### Density and band gap for a set of crystals that contain gallium

Here are 9 crystals that contain gallium with their density and band gap, all calculated with rSCAN in VASP.

| crystal | structure | density (g/cm³) | band gap (eV) |
|---|---|---|---|
| GaIn2 | P-62m | 6.957 | 0.00 |
| AlGaSbAs | R3m | 4.659 | 0.00 |
| GaInSb2 | P-4m2 | 5.544 | 0.00 |
| Li2GaPt | F-43m | 8.501 | 0.00 |
| Ga4SbAs3 | P-43m | 5.342 | 0.37 |
| GaIn2P3 | P3m1 | 4.556 | 0.94 |
| AlGaInN3 | P3m1 | 5.665 | 1.13 |
| AlGaIn2P4 | Cm | 4.089 | 1.58 |
| Al3GaP4 | P-43m | 2.796 | 1.94 |

The crystals that contain phosphorus (3 of them) have a mean band gap of 1.49 eV, the others one of 0.25 eV. Crystals with a larger band gap mostly have a lower density, though not without exception. Against this tendency, AlGaInN3 has a larger band gap than AlGaSbAs (1.13 eV against 0.00 eV) and yet a higher density (5.665 g/cm³ against 4.659 g/cm³).